We ran MACE-MPA-0 calculations in MACE 0.3.16 for 8 crystals of space group P-3m1 that contain iodine. The table shows the resulting elastic constant C33 and lattice parameter a.

| crystal | C33 (GPa) | a (Å) |
|---|---|---|
| CsLiI2 | 32.3 | 4.73 |
| Rb2AgI3 | 26.9 | 4.88 |
| Li6I3N | 59.5 | 4.08 |
| K3I2Cl | 19.1 | 4.88 |
| Na2AgI3 | 28.0 | 4.53 |
| K3IBr2 | 18.9 | 4.86 |
| Y3C2I | 120.7 | 3.76 |
| CsNaI2 | 24.7 | 4.95 |

Compare the elastic constant C33 and lattice parameter a columns. Mostly, where the elastic constant C33 is higher, the lattice parameter a is smaller. Compare CsNaI2 (elastic constant C33 24.7 GPa, lattice parameter a 4.95 Å) with K3IBr2 (elastic constant C33 18.9 GPa, lattice parameter a 4.86 Å). CsNaI2 has the higher elastic constant C33, yet the larger lattice parameter a. CsNaI2 has the largest lattice parameter a in the table, with 4.95 Å. Y3C2I has the smallest lattice parameter a, with 3.76 Å.